# A table of gap between filled and empty levels and distance to the site's neighbours for point defects in crystals that contain chlorine

The table below lists the gap between filled and empty levels and distance to the site's neighbours of 14 point defects in crystals that contain chlorine. All values were calculated with rev-vdW-DF2 using VASP.

```
crystal    crystal structure                                            defect  gap between filled and empty levels (eV)  mean distance to neighbours (Å)
AgBiSCl2                Cmcm                        Ge-doped, cell of 30 atoms                                     0.000                            2.973
Ag2ReCl6                 R-3                                            25% Cd                                     0.000                            2.587
CdCl2                   R-3m                        Zn-doped, cell of 36 atoms                                     3.290                            2.503
BeCl2                   Ibam                                             5% Te                                     0.823                            2.421
CrInCl2O2               Pmm2                        Zn-doped, cell of 24 atoms                                     0.000                            2.260
CuBiSCl2                Cmcm                                          16.7% Zn                                     0.000                            2.356
ReNCl4                    I4                        Mo-doped, cell of 24 atoms                                     0.000                            1.708
NbCl3O               P-42_1m                                           12.5% N                                     0.000                            1.917
CdHgPCl                 Pmm2                                          12.5% Te                                     0.000                            2.827
CrCl3                    R-3                        Cd-doped, cell of 32 atoms                                     0.000                            2.601
BiSCl                   Pnma                                            25% Sb                                     0.000                            3.062
Bi2BrClO2               P4mm                        Hf-doped, cell of 24 atoms                                     0.000                            2.089
SnCl2                   Pnma                                          12.5% Al                                     0.335                            2.794
NiCl2                   R-3m  4.17% Se, −2% biaxial strain in the (0001) plane                                     0.000                            2.375
```

Knowing the distance to the site's neighbours of a crystal here tells us little about its gap between filled and empty levels. On average, the distance to the site's neighbours is 2.089 Å for the 3 crystals that contain oxygen and 2.564 Å for the rest. The distance to the site's neighbours of BiSCl with 25% Sb, 3.062 Å, is the largest in the table, while that of Mo-doped ReNCl4, 1.708 Å, is the smallest.